## Crystals of three elements: entropy at 298 K, transverse speed of sound and Poisson's ratio

The table below gives entropy at 298 K, transverse speed of sound and Poisson's ratio for 8 crystals of three elements, all calculated with PET-OMAD-S using UPET.

| crystal | structure | entropy at 298 K (J/(K·mol of atoms)) | transverse speed of sound (km/s) | Poisson's ratio |
|---|---|---|---|---|
| AlB2P3 | Imm2 | 14.0 | 5.5 | 0.226 |
| HfNb3C4 | Pm-3m | 19.1 | 4.0 | 0.258 |
| LiGaO2 | R-3m | 16.9 | 3.8 | 0.258 |
| TaNb3P4 | C2 | 23.4 | 3.5 | 0.274 |
| YTaS4 | P2/c | 30.2 | 2.4 | 0.328 |
| Ga2InAs3 | I-4m2 | 36.0 | 2.4 | 0.282 |
| CdPtF6 | R-3 | 27.3 | 1.5 | 0.279 |
| BaSr2Hg3 | P-3m1 | 56.1 | 1.4 | 0.265 |

The highest Poisson's ratio in the table belongs to YTaS4 (0.328), the lowest to AlB2P3 (0.226). Sorting by entropy at 298 K puts the crystals roughly, but not exactly, in order of rising Poisson's ratio. One exception is BaSr2Hg3: its entropy at 298 K is higher than that of YTaS4 (56.1 J/(K·mol of atoms) against 30.2 J/(K·mol of atoms)), yet its Poisson's ratio is lower (0.265 against 0.328).